### Crystals that contain sodium and their mean nearest-neighbour distance and density of states near the Fermi level

I ran 13 crystals that contain sodium through VASP at the PBE level. The table gives their mean nearest-neighbour distance and density of states near the Fermi level.

```
crystal             mean nearest-neighbour distance (Å)  DOS within 0.2 eV of the Fermi level (states/eV per atom)
RbNaAu2 (Heusler)                                 3.400                                                       0.08
NaInO (P4/mmm)                                    2.308                                                       0.22
Na4PI2N (P3m1)                                    2.681                                                       0.22
Na2AgSbO4 (P-6m2)                                 2.115                                                       0.23
NaCrWS4 (P2/m)                                    2.459                                                       0.28
Na6SiO (P-6m2)                                    2.704                                                       0.33
Na2TaNbAs4 (C2/m)                                 2.720                                                       0.35
NaLiNbO2 (P3m1)                                   2.121                                                       0.36
NaCuSn (P6_3/mmc)                                 2.871                                                       0.37
NaCrF3 (Cmcm)                                     2.151                                                       0.52
NaV2S4 (P2/m)                                     2.443                                                       0.61
NaCr2S4 (P2/m)                                    2.453                                                       0.70
Na2LiSn (P6_3/mmc)                                3.116                                                       0.74
```

Sorting by mean nearest-neighbour distance doesn't put the densities of states near the Fermi level in any clear order. For density of states near the Fermi level, Na2LiSn is at the top with 0.74 states/eV per atom. RbNaAu2 is at the bottom with 0.08 states/eV per atom.

Compare Na2AgSbO4 and NaCrF3. Their mean nearest-neighbour distances are close, 2.115 Å and 2.151 Å. Their densities of states near the Fermi level, 0.23 states/eV per atom and 0.52 states/eV per atom, are clearly apart. The mean density of states near the Fermi level is 0.53 states/eV per atom for the 3 crystals that contain sulfur. For all others it is 0.34 states/eV per atom.